# A comparison of formation energies for crystals of three elements

For this report, the formation energies of 12 crystals of three elements were calculated with RPA@r2SCAN using VASP 6.6.1, and the results are collected in the following table. These calculations start from crystal structures which had been relaxed with r2SCAN beforehand. While the other values come from the calculations, the mean atomic mass is fixed by the formula of each crystal.

\begin{tabular}{lrr}
\hline
crystal & mean atomic mass (u) & formation energy (eV/atom) \\
\hline
HfGaAu (half-Heusler) & 148.39 & -0.465 \\
ScRhTe (half-Heusler) & 91.82 & -1.133 \\
SiPbP2 (I-42d) & 74.31 & -0.035 \\
CdSnS2 (P4/mmm) & 73.81 & -0.589 \\
AlAuS2 (P6\_3/mmc) & 72.02 & -0.961 \\
LaAgO3 (cubic perovskite) & 58.96 & -1.558 \\
AlNiCu2 (P4/mmm) & 53.19 & -0.257 \\
V2GeC (R3m) & 46.63 & -0.485 \\
Be4Se3O (P-43m) & 36.12 & -1.266 \\
Ti2SiN (R3m) & 34.46 & -1.169 \\
B2AsP (P-4m2) & 31.88 & -0.316 \\
SrMgC4 (Cmmm) & 26.66 & 0.045 \\
\hline
\end{tabular}

The formation energy does not follow the mean atomic mass in any obvious pattern across this set of crystals. Of all the crystals in the table, SrMgC4 has the highest formation energy at 0.045 eV/atom, while LaAgO3 has the lowest formation energy at -1.558 eV/atom.